**A computational survey of electron affinity and minimum direct gap in films with (0001) faces**

Using PBEsol within VASP 6.6.1, we calculated the electron affinity and minimum direct gap of 12 films with (0001) faces. The results are collected in the table.

```
crystal	crystal structure	film	electron affinity (eV)	minimum direct gap (eV)
SiO2(0001)	–	7 Å, O at the surface	4.94	3.61
Ga2Se3(0001)	P6_122	9.6 Å	4.63	1.17
Sn(0001)	P6_3/mmc	7.5 Å, H-capped	4.37	0.29
Si(0001)	P6_3/mmc	15.8 Å, H-capped	3.95	1.17
Si4H(0001)	–	13 Å, H-capped, H at the surface	3.89	1.26
SiGe(0001)	P6_3/mmc	12.8 Å, H-capped	3.63	0.88
LaCl3(0001)	P6_3/m	6.5 Å	3.08	3.78
LiNbO3(0001)	R-3	4.7 Å	2.58	4.07
Ba3GaN3(0001)	–	8 Å, Ga at the surface	2.37	0.74
Ba9Al2GaN9(0001)	–	8 Å, Al at the surface	2.31	0.76
Al2O3(0001)	–	9 Å, Al at the surface	1.79	4.89
C(0001)	P6_3/mmc	14.6 Å, H-capped	0.76	2.36
```

No consistent trend connects the minimum direct gap with the electron affinity in the present data.